**How crystals that contain tantalum compare: c-axis product of resistivity and mean free path, electron–phonon coupling constant and density of states near the Fermi level**

Below are calculated c-axis product of resistivity and mean free path, electron–phonon coupling constant and density of states near the Fermi level for 12 crystals that contain tantalum. The calculations used r2SCAN and ran in the unnamed plane-wave code.

| crystal | c-axis product of resistivity and mean free path (×10⁻¹⁶ Ω m²) | electron–phonon coupling λ | DOS within 0.2 eV of the Fermi level (states/eV per atom) |
|---|---|---|---|
| TaCo2Cu (P4/mmm) | 38.3 | 0.069 | 0.17 |
| TaSiP (P4/nmm) | 38.2 | 0.283 | 0.22 |
| TaCuIr2 (P4/mmm) | 29.0 | 0.141 | 0.17 |
| TaAl5 (R32) | 22.1 | 0.178 | 0.20 |
| Ta2RuW (P4/mmm) | 18.6 | 0.196 | 0.35 |
| HfTaC2 (P-3m1) | 12.1 | 0.792 | 0.26 |
| Ta2Ru (I4/mmm) | 11.7 | 1.653 | 0.88 |
| TaAl3Ni2 (P4/mmm) | 11.7 | 0.292 | 0.37 |
| ZrTa2C3 (P-3m1) | 10.6 | 0.685 | 0.27 |
| Ta2WMo3 (P4/mmm) | 9.0 | 0.201 | 0.44 |
| TiTaMo2 (P4mm) | 8.8 | 0.659 | 0.99 |
| Ta2NbMo3 (P4/mmm) | 7.9 | 0.274 | 0.63 |

Split the table in two. The 3 crystals that contain molybdenum average 0.69 states/eV per atom in density of states near the Fermi level, the rest 0.32 states/eV per atom. As a rule, the density of states near the Fermi level goes down as the c-axis product of resistivity and mean free path goes up. It is a tendency, not a law. Not every crystal fits. Ta2Ru has a larger c-axis product of resistivity and mean free path than Ta2WMo3, 11.7 ×10⁻¹⁶ Ω m² against 9.0 ×10⁻¹⁶ Ω m². Yet its density of states near the Fermi level is higher, 0.88 states/eV per atom against 0.44 states/eV per atom.